### Computed densities of states near the Fermi level for crystals of three elements

The table below lists densities of states near the Fermi level for 10 crystals of three elements, calculated with PW91 in Quantum ESPRESSO 7.5. The input structures are PBEsol-relaxed. The average atomic mass column is taken from the chemical formula, not computed.

| crystal | structure | mean atomic mass (u) | DOS within 0.2 eV of the Fermi level (states/eV per atom) |
|---|---|---|---|
| HgPbBi2 | P3m1 | 206 | 0.3 |
| NiPtGe2 | P2_1/m | 100 | 0.3 |
| Zr4CN | Cmmm | 65 | 0.6 |
| WMoO5 | I4mm | 51 | 0.4 |
| LuNbS4 | I-4m2 | 66 | 0.1 |
| Pt2SiGe | Pmc2_1 | 123 | 0.2 |
| PtIrMo6 | Pm-3 | 120 | 1.2 |
| SiGe6Sn3 | R3m | 82 | 0.0 |
| SrNbO3 | cubic perovskite | 46 | 0.2 |
| ErNbS4 | I-4m2 | 65 | 0.1 |

I see no consistent connection between mean atomic mass and density of states near the Fermi level in these data. Mean density of states near the Fermi level: 0.6 states/eV per atom for the 3 crystals that contain platinum, 0.2 states/eV per atom for the remaining ones.